Calculated values of maximum gap near the Fermi level and distance to the site's neighbours are given for 18 point defects in crystals that contain carbon. All calculations were carried out in VASP at the r2SCAN level.

\begin{tabular}{lrrrr}
\hline
crystal & crystal structure & defect & max. gap near the Fermi level (eV) & mean distance to neighbours (Å) \\
\hline
CaCd2C3N6 & C2/m & 8.33\% O & 2.6 & 1.22 \\
Na2PdC2 & P-3m1 & P-doped, cell of 30 atoms & 0.7 & 1.59 \\
LiC & Immm & P-doped, cell of 32 atoms & 2.6 & 1.62 \\
Si4GeC5 & Imm2 & 25\% B & 1.3 & 1.74 \\
Sr2SiCN4 & C2/m & Sb-doped, cell of 32 atoms & 1.1 & 1.90 \\
Ti2Si3C5 & P3m1 & V-doped, cell of 30 atoms & 1.3 & 1.92 \\
Be2C & antifluorite & N-doped, cell of 24 atoms & 0.8 & 1.92 \\
Cs2PtC2 & P-3m1 & Au-doped, cell of 30 atoms & 1.1 & 1.99 \\
SiGe5C6 & P31m & N-doped, cell of 36 atoms & 2.4 & 2.00 \\
CO2 & P4\_12\_12 & 25\% Sb & 2.9 & 2.02 \\
GeC & P3m1 & N-doped, cell of 40 atoms & 1.4 & 2.02 \\
SiC & wurtzite & Sn-doped, cell of 48 atoms & 2.7 & 2.10 \\
MgCO3 & R-3c & Co-doped, cell of 40 atoms & 1.9 & 2.11 \\
ZrSiC2 & P3m1 & Ga-doped, cell of 32 atoms & 1.2 & 2.11 \\
SiGe3C4 & Cm & 16.7\% Sb & 2.4 & 2.13 \\
Si5SnC6 & P31m & P-doped, cell of 36 atoms & 2.5 & 2.20 \\
SnC & P6\_3mc & N-doped, cell of 32 atoms & 0.5 & 2.20 \\
Mg2C & antifluorite & Ga-doped, cell of 24 atoms & 1.1 & 2.29 \\
\hline
\end{tabular}

When the crystals are ordered by distance to the site's neighbours, the values of the maximum gap near the Fermi level show no clear trend. A similar distance to the site's neighbours does not imply a similar maximum gap near the Fermi level, as seen for P-doped Na2PdC2 (1.59 Å, 0.7 eV) and P-doped LiC (1.62 Å, 2.6 eV). Among the listed crystals, the distance to the site's neighbours of Ga-doped Mg2C is largest and that of CaCd2C3N6 with 8.33% O is smallest, with 2.29 Å and 1.22 Å respectively.